### Density of states near the Fermi level and defect formation energy of nitrogen interstitials from calculation

In a series of VASP 6.6.1 calculations with PBE, the density of states near the Fermi level and defect formation energy were determined for 8 nitrogen interstitials, and the table summarizes the outcome.

```
crystal  crystal structure                            defect  DOS within 0.4 eV of the Fermi level (states/eV per atom)  defect formation energy (eV)
TiCrN2              P4/mmm  N interstitial, cell of 33 atoms                                                       0.51                          3.89
WMoN2                 Imm2  N interstitial, cell of 33 atoms                                                       0.46                          3.63
ZrHfN2               P-6m2  N interstitial, cell of 37 atoms                                                       0.24                          2.99
PtSi                  Pnma  N interstitial, cell of 33 atoms                                                       0.22                          1.95
Ni2B                I4/mcm  N interstitial, cell of 25 atoms                                                       0.54                          1.94
Ru                     fcc  N interstitial, cell of 28 atoms                                                       1.02                          0.59
Fe3Pd           Cu3Au type  N interstitial, cell of 33 atoms                                                       1.06                         -0.65
TaW                   Cmmm  N interstitial, cell of 33 atoms                                                       0.62                         -0.92
```

At the upper end of the defect formation energy values stands the N interstitial in TiCrN2 with 3.89 eV, and at the lower end stands the N interstitial in TaW with -0.92 eV. A general tendency emerges from the data, in that a lower density of states near the Fermi level is usually found in crystals with a higher defect formation energy. An exception to the trend appears when the N interstitial in TiCrN2 is compared with the N interstitial in PtSi. The defect formation energy of the N interstitial in TiCrN2, 3.89 eV, is higher than that of the N interstitial in PtSi, 1.95 eV, and still its density of states near the Fermi level is higher, 0.51 states/eV per atom against 0.22 states/eV per atom. If only the 3 crystals that contain nitrogen are considered, the average defect formation energy is 3.50 eV, whereas the other crystals give an average of 0.58 eV. All defects considered are neutral, with energies given for atoms exchanged with the pure elements.